The values of density, mean nearest-neighbour distance and formation energy in this table are calculated, not measured. They come from PW91 runs in SIESTA 5.4.2 for 18 crystals of two elements. Unlike the other columns, the mean atomic mass follows directly from the formula.

```
crystal    structure  mean atomic mass (u)  density (g/cm³)  mean nearest-neighbour distance (Å)  formation energy (eV/atom)
CO2           P6_422                  14.7              2.9                                 1.41                     -0.6024
AlB2          P6/mmm                  16.2              3.1                                 1.97                     -0.0770
SiC        rock salt                  20.0              3.9                                 2.04                      0.4825
Li5Zn2          R-3m                  23.6              2.5                                 2.69                     -0.1064
Mg5Ag            R32                  38.2              3.0                                 3.07                     -0.0754
Al3Ni2         P-3m1                  39.7              4.7                                 2.45                     -0.6143
AlNi       CsCl type                  42.8              5.9                                 2.51                     -0.6752
Si9Pb          I-4m2                  46.0              3.4                                 2.42                      0.1415
MgZn2    cubic Laves                  51.7              5.3                                 2.73                     -0.1668
TiZn       CsCl type                  56.6              6.1                                 2.71                     -0.1816
CaCu5         P6/mmm                  59.6              6.5                                 2.58                     -0.1313
LuAl2    cubic Laves                  76.3              6.6                                 2.89                     -0.4957
Lu2O3          P-3m1                  79.6             10.1                                 2.24                     -3.5841
V3W            Fm-3m                  84.2              9.8                                 2.64                     -0.0461
HfSi       NiAs type                 103.3              8.5                                 2.73                     -0.4562
MgW2     cubic Laves                 130.7             11.8                                 2.85                      0.5003
VW3            Fm-3m                 150.6             16.1                                 2.72                     -0.0917
Re7W            Pmmm                 185.9             20.3                                 2.76                      0.0952
```

The mean atomic mass and the density tend to rise together. Some crystals do not follow this. Compare Li5Zn2 with AlB2. The mean atomic mass of Li5Zn2 is higher, at 23.6 u versus 16.2 u. Its density, at 2.5 g/cm³ versus 3.1 g/cm³, is lower all the same. Li5Zn2 is less dense than AlB2 although its atoms are heavier. The reason is volume. Each atom of Li5Zn2 occupies 15.74 Å³, each atom of AlB2 8.73 Å³. Since density is mass over volume per atom, the extra room outweighs the extra mass. The mean density is 14.5 g/cm³ for the 4 crystals that contain tungsten. It is 5.2 g/cm³ for the remaining ones.